Calculated change in volume per atom, density of states near the Fermi level and distance to the site's neighbours of point defects in crystals that contain nickel

Below you will find 11 point defects in crystals that contain nickel, together with their change in volume per atom, density of states near the Fermi level and distance to the site's neighbours. These numbers were calculated using GPAW and LDA.

```
crystal,crystal structure,defect,change in volume (%),DOS within 0.4 eV of the Fermi level (states/eV per atom),mean distance to neighbours (Å)
Al6CoNi,P-6m2,16.7% Zn,-1.352,0.2,2.36
NiSi2,fluorite,"Mn-doped, cell of 24 atoms",-1.067,0.2,2.27
NiAs2,Pnnm,12.5% Mn,-0.497,0.3,2.32
NbNiSi,half-Heusler,25% Co,-0.483,0.7,2.40
AlNi,CsCl type,25% Ga,0.393,0.4,2.46
Al3Ni5,Cmmm,"20% Cu, −2% biaxial strain in the (001) plane",1.306,0.5,2.54
Al6NiRu,P-6m2,"Ag-doped, cell of 32 atoms",1.398,0.3,2.69
Co2NiPtSi4,Pm,25% Al,1.697,0.4,2.47
Ni,fcc,12.5% Zn,1.954,1.3,2.44
CoNiSi4,R-3m,25% As,6.437,0.3,2.59
NiSi,P2_13,25% Al,11.187,0.4,2.49
```

The distance to the site's neighbours ranges from 2.27 Å for Mn-doped NiSi2 up to 2.69 Å for Ag-doped Al6NiRu. As a rule, crystals with a larger distance to the site's neighbours also have a larger change in volume per atom, though there are exceptions. Compared with Ni with 12.5% Zn, Al3Ni5 with 20% Cu has the larger distance to the site's neighbours (2.54 Å against 2.44 Å), yet its change in volume per atom of 1.306 % is smaller than the 1.954 % of Ni with 12.5% Zn.